## A table of mean nearest-neighbour distance and minimum direct gap for crystals that contain oxygen

For this table we took 10 crystals that contain oxygen and ran RPBE calculations in SIESTA 5.4.2 to get their mean nearest-neighbour distance and minimum direct gap. We did not compute the mean atomic mass. We just read it off the chemical formula.

```
crystal                    mean atomic mass (u)  mean nearest-neighbour distance (Å)  minimum direct gap (eV)
ZnP2O6 (C2/c)                             24.81                                1.603                    4.700
ZrSiO4 (Pmc2_1)                           30.55                                1.820                    3.028
Ta3SbO10 (Pmm2)                           58.90                                1.957                    1.101
TiO2 (rutile)                             26.62                                1.969                    1.786
SnO2 (P6_222)                             50.24                                1.995                    1.560
MgO (P6_3/mmc)                            20.15                                2.068                    3.157
CaTiO3 (I4/mcm)                           27.19                                2.076                    2.199
SrTiO3 (Imma)                             36.70                                2.132                    1.794
SrSnO3 (I4/mcm)                           50.87                                2.219                    1.174
SrSnO3 (cubic perovskite)                 50.87                                2.258                    1.031
```

On the whole, mean atomic mass and minimum direct gap pulled in opposite directions here. Where the mean atomic mass was higher, the minimum direct gap was mostly smaller. Take ZrSiO4 and TiO2. ZrSiO4 had a higher mean atomic mass (30.55 u vs. 26.62 u) but a larger minimum direct gap (3.028 eV vs. 1.786 eV), which went against the trend. ZnP2O6 stood out with the largest minimum direct gap of the set, 4.700 eV, and SrSnO3 (cubic perovskite) with the smallest minimum direct gap, 1.031 eV.